Crystals that contain bromine, with calculated band gap, shear modulus, bulk modulus and Poisson's ratio

For 6 crystals that contain bromine, the band gap, shear modulus, bulk modulus and Poisson's ratio were calculated with PBE+D3(BJ), using GPAW. The results are given in the following table.

```
crystal       structure  band gap (eV)  shear modulus (GPa)  bulk modulus (GPa)  Poisson's ratio
CuBr           wurtzite          0.531                   10                50.9            0.408
ZrHf2TiBr4N4       Fmm2          1.388                   31                43.3            0.214
Mg2AsBr             R3m          0.185                   10                29.8            0.344
MgBr2              R-3m          4.416                   11                20.5            0.265
ZnGeBr6              R3          1.333                    9                16.7            0.271
BiBr3              C2/m          2.657                    5                10.6            0.285
```

As a tendency, the crystals whose Poisson's ratio is higher show a smaller band gap. One departure from this concerns CuBr and Mg2AsBr. Although the Poisson's ratio of CuBr is higher, at 0.408 against 0.344, its band gap is larger, at 0.531 eV against 0.185 eV. The largest band gap in the table is that of MgBr2, at 4.416 eV, and the smallest is that of Mg2AsBr, at 0.185 eV.